Ionisation energy, electron affinity and effective electron mass of sheets that contain gallium

All values below are calculated results, not measurements: ionisation energy, electron affinity and effective electron mass of 8 sheets that contain gallium, obtained with r2SCAN using GPAW.

\begin{tabular}{lrrr}
\hline
crystal & ionisation energy (eV) & electron affinity (eV) & electron mass (mₑ) \\
\hline
Ga3As2N & 4.93 & 4.272 & 0.10 \\
Ga3P2N & 5.12 & 3.580 & 0.14 \\
GaIn3Te4 & 5.62 & 4.097 & 0.20 \\
Ga8Te2Se5S & 5.92 & 3.674 & 0.21 \\
GaInSe2 & 6.16 & 4.089 & 0.17 \\
GaIn3Se3S & 6.16 & 4.573 & 0.23 \\
Ga8Se5S3 & 6.21 & 3.627 & 0.28 \\
AlGa3In4Se2S6 & 6.40 & 4.026 & 0.26 \\
\hline
\end{tabular}

Knowing the electron affinity of a crystal here tells you little about its effective electron mass. Electron affinity ranges from 3.580 eV for Ga3P2N to 4.573 eV for GaIn3Se3S.